**Survey of volume per atom and density in crystals that contain silver**

Calculations with MEAM in LAMMPS gave the volume per atom and density of the 7 crystals that contain silver shown below. Mean atomic masses are taken from the formulas, not from the calculations.

```
crystal,structure,volume per atom (Å³),mean atomic mass (u),density (g/cm³)
CuAg,R-3m,14.71,85.71,9.68
ZrAg,P4/nmm,19.97,99.55,8.28
ZrAg,CsCl type,20.17,99.55,8.20
ZrAg,R-3m,20.35,99.55,8.12
Zr2Ag,Cmmm,21.10,96.77,7.62
Zr2Ag,I4/mmm,21.23,96.77,7.57
Zr2Ag,Fd-3m,21.61,96.77,7.44
```

Of all entries, Zr2Ag (Fd-3m) has the largest volume per atom, at 21.61 Å³. CuAg has the smallest, at 14.71 Å³. Ordered by density, the crystals fall in exactly the reverse sequence of their order by volume per atom.